Ionisation energy, band gap and electron affinity of films with (11-20) faces

The following table covers 9 films with (11-20) faces and gives their ionisation energy, band gap and electron affinity as calculated with r2SCAN+D3(BJ)-ATM in the unnamed code. We relax all structures with PBE before these calculations.

| crystal | crystal structure | film | ionisation energy (eV) | band gap (eV) | electron affinity (eV) |
|---|---|---|---|---|---|
| CsKPtBr3Cl3(11-20) | R3m | 7.5 Å | 6.944 | 2.2 | 4.77 |
| MgZn3Se2S2(11-20) | P3m1 | 4.0 Å | 6.411 | 3.3 | 3.07 |
| ZnHg2SeS2(11-20) | P3m1 | 4.2 Å | 5.972 | 1.8 | 4.14 |
| Al2Ga3AsP4(11-20) | R3m | 3.9 Å | 5.948 | 2.3 | 3.67 |
| Ga5As4P(11-20) | R3m | 4.0 Å | 5.549 | 1.9 | 3.65 |
| Zn2Hg3Te3Se2(11-20) | R3m | 8.9 Å | 5.459 | 1.2 | 4.29 |
| AlInAs2(11-20) | R3m | 8.4 Å | 5.437 | 1.6 | 3.88 |
| Ge3Sn(11-20) | R3m | 4.2 Å, H-capped | 5.119 | 1.8 | 3.29 |
| AlIn4Sb3N2(11-20) | R3m | 6.2 Å | 4.756 | 0.1 | 4.61 |

CsKPtBr3Cl3(11-20) has the highest ionisation energy in the table, at 6.944 eV, and AlIn4Sb3N2(11-20) the lowest, at 4.756 eV. A larger band gap usually goes with a higher ionisation energy in this set. Ge3Sn(11-20) and Zn2Hg3Te3Se2(11-20) go the other way. Ge3Sn(11-20) has the larger band gap, 1.8 eV against 1.2 eV, and still its ionisation energy is lower, 5.119 eV against 5.459 eV.